Here are outward shift of the neighbours, maximum shift of a host atom and defect formation energy for 7 point defects in crystals that contain oxygen. None of these are measured. They were calculated with MACE-MPA-0+D3(BJ) in MACE.

\begin{tabular}{lrrrrr}
\hline
crystal & crystal structure & defect & mean outward shift of neighbours (Å) & max. shift of a host atom (Å) & defect formation energy (eV) \\
\hline
ZrO2 & P4\_2/nmc & O vacancy, cell of 23 atoms & 0.019 & 0.1 & 5.88 \\
Zn3CdO4 & P3m1 & O vacancy (site 1 of 4), cell of 31 atoms & -0.189 & 0.4 & 4.45 \\
LaYAl2O6 & Imm2 & Al-on-Y antisite, cell of 40 atoms & -0.303 & 0.6 & 4.12 \\
SrTiO3 & Amm2 & Ti vacancy, cell of 29 atoms & 0.073 & 0.2 & 14.81 \\
Li2TaNbO6 & R3 & Li vacancy (site 1 of 2), cell of 39 atoms & 0.084 & 0.1 & 4.46 \\
MgZn2CdO4 & P3m1 & O vacancy (site 3 of 8), cell of 47 atoms & -0.208 & 0.4 & 4.42 \\
ZrTiPb2O6 & Pmm2 & O vacancy (next to 2 Zr), cell of 29 atoms & 0.016 & 0.3 & 5.26 \\
\hline
\end{tabular}

The defect formation energy ranges from 4.12 eV for the Al-on-Y antisite in LaYAl2O6 to 14.81 eV for the Ti vacancy in SrTiO3. Sort the crystals by outward shift of the neighbours. The defect formation energy then mostly rises along the list. So a larger outward shift of the neighbours tends to go with a higher defect formation energy. The Li vacancy in Li2TaNbO6 and the O vacancy in ZrO2 are one exception. The outward shift of the neighbours of the Li vacancy in Li2TaNbO6 is larger (0.084 Å against 0.019 Å). But its defect formation energy is lower (4.46 eV against 5.88 eV). Defect energies are given for neutral defects, with atoms taken from or added to the pure elements.